### Crystals that contain sulfur compared by minimum direct gaps

Values: minimum direct gaps of 13 crystals that contain sulfur, obtained from LDA calculations run in GPAW 26.7.0. All structures had been relaxed with PBEsol first. The mean atomic mass follows directly from the formula.

| crystal | mean atomic mass (u) | minimum direct gap (eV) |
|---|---|---|
| Pb3TeSeS (P3m1) | 143 | 0.3 |
| CdPbSeS (R3m) | 108 | 0.8 |
| Bi2SO2 (I4/mmm) | 96 | 1.6 |
| AlAgTeS (I2_12_12_1) | 74 | 1.0 |
| InCd2AgS4 (Pmn2_1) | 72 | 0.6 |
| Sr3Nb4Pb3S16 (C2/m) | 68 | 1.5 |
| Zn2CdS3 (P3m1) | 57 | 1.3 |
| MgZn3Se2S2 (P3m1) | 55 | 1.4 |
| MgZn2SeS2 (Imm2) | 50 | 1.9 |
| Zr2SN2 (P6_3/mmc) | 49 | 1.6 |
| MgZn2S3 (I-4m2) | 42 | 2.3 |
| SiGeS4 (I-4) | 38 | 2.4 |
| MgSO4 (Cmcm) | 20 | 5.6 |

Crystals with a larger minimum direct gap mostly have a lower mean atomic mass. Bi2SO2 goes against this: its minimum direct gap is larger than that of Zn2CdS3 (1.6 eV against 1.3 eV), yet its mean atomic mass is higher (96 u against 57 u). For the 4 crystals that contain magnesium, the minimum direct gap averages 2.8 eV. For the others it averages 1.2 eV. MgSO4 has the largest minimum direct gap in the table, 5.6 eV, and Pb3TeSeS the smallest, 0.3 eV.